The table below lists distance to the site's neighbours and change in volume per atom for 14 point defects in crystals that contain oxygen. These are calculated values, obtained with PBE+D3(BJ) using CP2K.

```
crystal,crystal structure,defect,mean distance to neighbours (Å),change in volume (%)
K2Si2Pb2O7,P-3,"N-doped, cell of 26 atoms",1.7318,0.57
SiO2,rutile,"12.5% N, +1% biaxial strain in the (001) plane",1.8175,1.01
Zn2In2CdO6,R3m,25% Ga,1.9854,-0.33
SnSiO4,Cmmm,12.5% Ga,2.0029,1.83
CaLi2GeSO3,Cm,"Sb-doped, cell of 32 atoms",2.0088,3.36
AgO,P4_2/mmc,"5% B, −0.8% biaxial strain in the (001) plane",2.1000,0.00
K3BiO3,P2_13,"Cd-doped, cell of 28 atoms",2.1117,-1.49
CdSn5O6,Pm,8.33% N,2.2135,-1.29
MgO,rock salt,12.5% F,2.2244,6.33
Na2CaOF2,P4/mmm,"K-doped, +1% biaxial strain in the (001) plane, cell of 24 atoms",2.4623,0.78
Mg2SO,P4/mmm,"Cl-doped, +0.5% biaxial strain in the (001) plane, cell of 32 atoms",2.4696,1.26
BaO2,I4/mmm,"Sr-doped, cell of 24 atoms",2.7040,-1.88
K3GaO3,C2/m,"Rb-doped, cell of 28 atoms",2.8668,1.20
Ca4Bi2O,I4/mmm,10% Te,3.3458,-0.41
```

The change in volume per atom does not say much about the distance to the site's neighbours here. The two do not follow any clear pattern.